Computed effective electron mass and band gap for crystals that contain nitrogen

The table lists effective electron mass and band gap for 8 crystals that contain nitrogen, calculated with r2SCAN+D3(BJ) in VASP. Geometry came from a prior PBE+D3(BJ) relaxation.

```
crystal           electron mass (mₑ)  band gap (eV)
AlGa5N6 (P-6m2)                  0.2           1.78
GaBAsN (P-6m2)                   0.2           0.89
AlGaBN3 (P6_3mc)                 0.3           1.85
Al2GaBN4 (Pmm2)                  0.3           2.44
AlGaB2N4 (Pmm2)                  0.5           2.90
InB3PN3 (Pmm2)                   0.6           0.43
AlB3P2N2 (Cm)                    0.7           1.85
CuH4C5SN3 (P2_1)                 5.8           1.47
```

Of all entries, AlGaB2N4 shows the largest band gap (2.90 eV) and InB3PN3 the smallest (0.43 eV). No clear link between effective electron mass and band gap appears in these data. For the 5 crystals that contain aluminium, the mean band gap comes to 2.16 eV. The other crystals give 0.93 eV.